Calculated values, PET-OMAD-S in UPET 0.3.1: volume per atom, density and formation energy for 14 crystals of space group P4/mmm that contain molybdenum, one row per crystal. Mean atomic masses follow from the formulas alone.

| crystal | volume per atom (Å³) | mean atomic mass (u) | density (g/cm³) | formation energy (eV/atom) |
|---|---|---|---|---|
| TaW2Mo | 16.018 | 161.15 | 16.7 | −0.056 |
| WMo | 15.522 | 139.90 | 15.0 | −0.002 |
| TiTa4Mo5 | 16.123 | 125.14 | 12.9 | −0.142 |
| TaMoN2 | 10.216 | 76.23 | 12.4 | −0.697 |
| HfMoN2 | 10.598 | 75.61 | 11.8 | −1.107 |
| AgMo3 | 15.739 | 98.93 | 10.4 | 0.399 |
| TiRu2Mo | 14.205 | 86.49 | 10.1 | −0.270 |
| AlRh2Mo | 13.691 | 82.19 | 10.0 | −0.609 |
| ZrMoN2 | 10.741 | 53.80 | 8.3 | −1.104 |
| VMoN2 | 9.242 | 43.73 | 7.9 | −0.686 |
| TiMoN2 | 9.572 | 42.96 | 7.5 | −1.103 |
| TiMoCN | 9.809 | 42.46 | 7.2 | −0.757 |
| Al5Mo3 | 14.963 | 52.84 | 5.9 | −0.127 |
| Ti2Al5Mo | 15.338 | 40.82 | 4.4 | −0.310 |

The volume per atom of TiTa4Mo5, 16.123 Å³, is the largest volume per atom here, while that of VMoN2, 9.242 Å³, is the smallest volume per atom. I see a tendency for the volume per atom to be larger where the formation energy is higher.

Compare VMoN2 and HfMoN2. The formation energy of VMoN2 is higher (−0.686 eV/atom against −1.107 eV/atom), and still its volume per atom is smaller (9.242 Å³ against 10.598 Å³). Mean volume per atom: 10.030 Å³ over the 6 crystals that contain nitrogen, 15.200 Å³ over all others.